Here are 15 crystals that contain zinc, with their volume per atom and effective electron mass as calculated with LDA using CP2K.

```
crystal        structure  volume per atom (Å³)  electron mass (mₑ)
MgZn2O3             P3m1                 11.59                0.20
ZnCd7S8             P3m1                 23.68                0.11
Zn3Br4F2          I4/mmm                 23.02                0.26
MgZn2CdS4           P3m1                 20.95                0.16
ZnSnO2              P4mm                 16.11                0.47
Zn3GeO4              R3m                 11.78                0.16
K2MgZnF6           Fm-3m                 12.46                0.50
Na2ZnSnO4            P-1                 10.94                0.30
Zn8SeS7             P3m1                 19.08                0.15
ZnS          zinc blende                 18.71                0.16
ZnSnO2              I4mm                 15.43                0.24
Zn3CdTe2Se2           Pm                 25.78                0.07
MgZnCdO3              Cm                 12.86                0.16
Zn3HgTe4            Amm2                 28.91                0.06
Zn6Te4SeS          P-4m2                 24.84                0.09
```

Where the effective electron mass is larger, the volume per atom is mostly smaller. The tendency has exceptions, among them Zn3Br4F2 and Zn3GeO4. Although the effective electron mass of Zn3Br4F2 is larger, at 0.26 mₑ against 0.16 mₑ, its volume per atom is larger: 23.02 Å³ against 11.78 Å³. The comparison of ZnSnO2 (P4mm) with MgZn2O3 runs against the trend as well. Although ZnSnO2 (P4mm) has the larger effective electron mass (0.47 mₑ versus 0.20 mₑ), the volume per atom of ZnSnO2 (P4mm), at 16.11 Å³, is larger than the 11.59 Å³ found for MgZn2O3. Looking at volume per atom alone, Zn3HgTe4 leads with 28.91 Å³, and Na2ZnSnO4 trails with 10.94 Å³.

As a rule, LDA gives volumes a little smaller than measured, and densities correspondingly a little too high.